# Band gaps of crystals of space group Cmmm

Calculations with G0W0@PBE, run in VASP, gave the band gaps of 12 crystals of space group Cmmm, which are listed in the table. All structures used here had first been relaxed with PBE. The column for mean atomic mass was filled in from the formulas, not from the calculations.

```
crystal    mean atomic mass (u)  band gap (eV)
Si3GeO8                    23.7          6.193
Sc3AlN4                    27.2          1.157
Ca3ZnF8                    28.1          8.359
ZrSiO4                     30.6          3.128
Sc3GaN4                    32.6          1.435
ZrTiO4                     33.8          3.406
Sc3InN4                    38.2          1.720
TiSnO4                     38.4          3.041
Sc2GaInN4                  41.3          0.762
Hf3TiO8                    59.3          3.218
Ta2O5                      63.1          3.345
TaBiO4                     75.7          2.620
```

The largest band gap in the table was found for Ca3ZnF8 (8.359 eV), the smallest band gap for Sc2GaInN4 (0.762 eV). Comparing the band gap with the mean atomic mass gave no clear pattern for the crystals in the table.